# Calculated maximum shift of a host atom and defect formation energy: point defects in crystals that contain tin

Calculations with PET-OMat-S in UPET gave maximum shift of a host atom and defect formation energy for 13 point defects in crystals that contain tin. The table collects the results.

| crystal | crystal structure | defect | max. shift of a host atom (Å) | defect formation energy (eV) |
|---|---|---|---|---|
| Hf2SnC | P6_3/mmc | Sn-on-Hf antisite, cell of 32 atoms | 0.10 | 4.35 |
| Si5Sn | P31m | Si vacancy (site 5 of 5), cell of 35 atoms | 0.32 | 3.51 |
| SiGeSn2O8 | P2 | Ge-on-Si antisite, cell of 48 atoms | 0.10 | 2.81 |
| Ge3Sn | R3m | Ge interstitial, cell of 29 atoms | 0.10 | 2.21 |
| SnPbTe2 | P4/nmm | Te vacancy (next to 5 Pb and 1 Sn), cell of 31 atoms | 0.54 | 1.80 |
| MgSnAs2 | I-42d | As interstitial, cell of 33 atoms | 1.36 | 1.74 |
| SnS2 | – | Sn-on-S antisite, sheet, cell of 36 atoms | 0.17 | 1.73 |
| SiSnC2 | P3m1 | Sn-on-Si antisite (site 3 of 3), cell of 36 atoms | 0.22 | 1.42 |
| GeSn2Te2S | P3m1 | Te-on-Ge antisite, cell of 24 atoms | 0.46 | 0.99 |
| Ti3Sn | Cu3Au type | Ti vacancy, cell of 31 atoms | 0.03 | 0.97 |
| Sn3N4 | P6_3/m | N interstitial, cell of 29 atoms | 2.73 | 0.61 |
| SiGe2Sn | P3m1 | Si-on-Ge antisite (site 4 of 4), cell of 32 atoms | 0.05 | 0.10 |
| ZnSnO3 | R32 | Li interstitial, cell of 41 atoms | 0.52 | -1.16 |

Of the crystals in the table, the Sn-on-Hf antisite in Hf2SnC has the highest defect formation energy, at 4.35 eV. The lowest defect formation energy belongs to the Li interstitial in ZnSnO3, at -1.16 eV. Across this table, knowing the defect formation energy of a crystal says little about its maximum shift of a host atom. For the As interstitial in MgSnAs2 the defect formation energy is 1.74 eV, close to the 1.73 eV of the Sn-on-S antisite in SnS2. The maximum shift of a host atom of the As interstitial in MgSnAs2, 1.36 Å, differs clearly from the 0.17 Å of the Sn-on-S antisite in SnS2. The energies are for neutral defects. Exchange of atoms is with the pure elements.